Values of outward shift of the neighbours, density of states near the Fermi level and maximum shift of a host atom for 11 molybdenum vacancies follow. They were calculated with PBE in the unnamed plane-wave code.

```json
[
  {"crystal": "Cs2MoCl6", "crystal structure": "Fm-3m", "defect": "Mo vacancy, cell of 35 atoms", "mean outward shift of neighbours (Å)": 0.7, "DOS within 0.4 eV of the Fermi level (states/eV per atom)": 0.76, "max. shift of a host atom (Å)": 0.71},
  {"crystal": "WMo3N4", "crystal structure": "P-3m1", "defect": "Mo vacancy (site 2 of 2), cell of 31 atoms", "mean outward shift of neighbours (Å)": 0.0, "DOS within 0.4 eV of the Fermi level (states/eV per atom)": 0.39, "max. shift of a host atom (Å)": 0.10},
  {"crystal": "Al5Mo", "crystal structure": "R-3c", "defect": "Mo vacancy, cell of 47 atoms", "mean outward shift of neighbours (Å)": 0.0, "DOS within 0.4 eV of the Fermi level (states/eV per atom)": 0.29, "max. shift of a host atom (Å)": 0.09},
  {"crystal": "W3Mo", "crystal structure": "Cmmm", "defect": "Mo vacancy, cell of 35 atoms", "mean outward shift of neighbours (Å)": 0.0, "DOS within 0.4 eV of the Fermi level (states/eV per atom)": 0.53, "max. shift of a host atom (Å)": 0.02},
  {"crystal": "Mo", "crystal structure": "bcc", "defect": "Mo vacancy, cell of 31 atoms", "mean outward shift of neighbours (Å)": 0.0, "DOS within 0.4 eV of the Fermi level (states/eV per atom)": 0.65, "max. shift of a host atom (Å)": 0.03},
  {"crystal": "WMo", "crystal structure": "Cmmm", "defect": "Mo vacancy, cell of 31 atoms", "mean outward shift of neighbours (Å)": 0.0, "DOS within 0.4 eV of the Fermi level (states/eV per atom)": 0.56, "max. shift of a host atom (Å)": 0.03},
  {"crystal": "NbWMo2", "crystal structure": "Cmm2", "defect": "Mo vacancy (8-fold site), cell of 35 atoms", "mean outward shift of neighbours (Å)": 0.0, "DOS within 0.4 eV of the Fermi level (states/eV per atom)": 0.64, "max. shift of a host atom (Å)": 0.05},
  {"crystal": "NbMo", "crystal structure": "Cmmm", "defect": "Mo vacancy, cell of 31 atoms", "mean outward shift of neighbours (Å)": 0.0, "DOS within 0.4 eV of the Fermi level (states/eV per atom)": 0.82, "max. shift of a host atom (Å)": 0.06},
  {"crystal": "MoTe2", "crystal structure": "–", "defect": "Mo vacancy, sheet, cell of 35 atoms", "mean outward shift of neighbours (Å)": 0.0, "DOS within 0.4 eV of the Fermi level (states/eV per atom)": 0.38, "max. shift of a host atom (Å)": 0.45},
  {"crystal": "MoP", "crystal structure": "WC type", "defect": "Mo vacancy, cell of 35 atoms", "mean outward shift of neighbours (Å)": 0.0, "DOS within 0.4 eV of the Fermi level (states/eV per atom)": 0.42, "max. shift of a host atom (Å)": 0.05},
  {"crystal": "V2Mo8Si3Ge3", "crystal structure": "C2", "defect": "Mo vacancy (9-fold site), cell of 31 atoms", "mean outward shift of neighbours (Å)": -0.1, "DOS within 0.4 eV of the Fermi level (states/eV per atom)": 0.69, "max. shift of a host atom (Å)": 0.25}
]
```

Here the density of states near the Fermi level says little about the outward shift of the neighbours. The highest density of states near the Fermi level belongs to the Mo vacancy in NbMo, at 0.82 states/eV per atom. The lowest density of states near the Fermi level belongs to the Mo vacancy in Al5Mo, at 0.29 states/eV per atom.